**Table of onset of strong absorption, median optical transition energy and refractive index at 589 nm for crystals of four elements**

The table below lists the onset of strong absorption, median optical transition energy and refractive index at 589 nm of 9 crystals of four elements, all calculated with r2SCAN (shifted to the evGW0@r2SCAN gap) in VASP 6.6.1.

```
crystal      structure  onset of absorption above 10 per μm (eV)  median optical transition energy (eV)  refractive index at 589 nm
Sc2In2As3F3         C2                                     1.925                                   3.64                       3.778
Sc2In2P3F3          C2                                     2.436                                   4.59                       3.194
ZrGe2SnO6       P4/mmm                                     3.149                                   5.08                       2.887
AlGa4In3N8          Pm                                     3.282                                   7.81                       2.579
ZrSnPb2O6       P4/mmm                                     4.268                                   6.92                       2.446
Ba2HfTiO6       P4/mmm                                     4.993                                  10.23                       2.126
LaAl2BiO6        P-3m1                                     5.371                                   9.72                       2.037
SrCaSn2O6       P4/mmm                                     5.881                                  11.18                       1.845
LaScAl2O6        P-3m1                                     6.628                                  12.32                       1.849
```

Crystals with a higher refractive index at 589 nm mostly show a lower onset of strong absorption, although not every pair need follow this. One exception is given by LaScAl2O6 and SrCaSn2O6: the refractive index at 589 nm is higher for LaScAl2O6 (1.849) than for SrCaSn2O6 (1.845), while the onset of strong absorption is higher for LaScAl2O6 (6.628 eV) than for SrCaSn2O6 (5.881 eV).